The table lists the Young's modulus, Poisson's ratio and longitudinal speed of sound of 15 crystals that contain cerium, calculated with PBEsol in VASP.

```
crystal     structure  Young's modulus (GPa)  Poisson's ratio  longitudinal speed of sound (km/s)
Ce3InO          Pm-3m                  127.7            0.243                                 4.3
CeS         rock salt                  139.9            0.268                                 5.2
CeSn3      Cu3Au type                   99.5            0.269                                 3.9
NaCeTi2O6       Fm-3m                  268.4            0.272                                 8.1
CeO         rock salt                  224.0            0.277                                 5.7
Ba2CeRuO6       Fm-3m                  167.9            0.318                                 5.9
Ce2TiO6         P-3m1                  216.9            0.321                                 6.8
RbCeSeO          Pmm2                   28.4            0.336                                 3.1
Ce2SnO6         P-3m1                  187.2            0.338                                 6.3
LaCeO3           P3m1                  114.3            0.349                                 5.1
CeSnO4           R-3m                  175.7            0.349                                 6.2
CeRh3B          Pm-3m                  169.9            0.363                                 5.3
Ce2ZrS6         P-3m1                   68.0            0.375                                 5.0
CeIr3B          Pm-3m                  167.1            0.385                                 4.5
CePt        CsCl type                   37.6            0.443                                 3.1
```

In the table, CePt has the highest Poisson's ratio, at 0.443, and Ce3InO has the lowest Poisson's ratio, at 0.243. Sorting by the Poisson's ratio does not give any clear pattern in the Young's modulus. Compare CeS and NaCeTi2O6: Poisson's ratio 0.268 and 0.272, Young's modulus 139.9 GPa and 268.4 GPa. The first pair is close, the second is not. Calculations of this kind do not show whether all of these crystals can be made. Some of them exist only on paper.